Here, 8 crystals of two elements are listed with their density, density of states near the Fermi level and mean nearest-neighbour distance. Each value was computed with r2SCAN in VASP.

```
crystal	structure	density (g/cm³)	DOS within 0.2 eV of the Fermi level (states/eV per atom)	mean nearest-neighbour distance (Å)
LaGe	Pnma	6.5	0.8	2.9321
Zn3Sn	I4/mmm	7.4	0.3	2.9173
CaZn2	P6/mmm	4.4	0.6	2.7701
LaIr5	P6/mmm	17.0	1.2	2.7271
Mn3Si	Cu3Au type	6.4	0.8	2.6104
Al3Cu4	I4/mmm	6.2	0.2	2.5177
Si2C	P-3m1	2.5	0.1	1.9961
KN2	I4/mmm	2.0	0.6	1.6842
```

The density and the mean nearest-neighbour distance seem to rise together. There may be exceptions to this. The trend does not hold for LaIr5 and LaGe. LaIr5 has a density of 17.0 g/cm³, while LaGe has 6.5 g/cm³. However, LaIr5 has a mean nearest-neighbour distance of 2.7271 Å, which is smaller than the 2.9321 Å of LaGe.

Likewise, Mn3Si and CaZn2 go against the tendency. The density is higher for Mn3Si (6.4 g/cm³) than for CaZn2 (4.4 g/cm³). The mean nearest-neighbour distance of Mn3Si (2.6104 Å) is nevertheless smaller than that of CaZn2 (2.7701 Å). Of all crystals in the table, LaGe has the largest mean nearest-neighbour distance, at 2.9321 Å. KN2 has the smallest mean nearest-neighbour distance, at 1.6842 Å.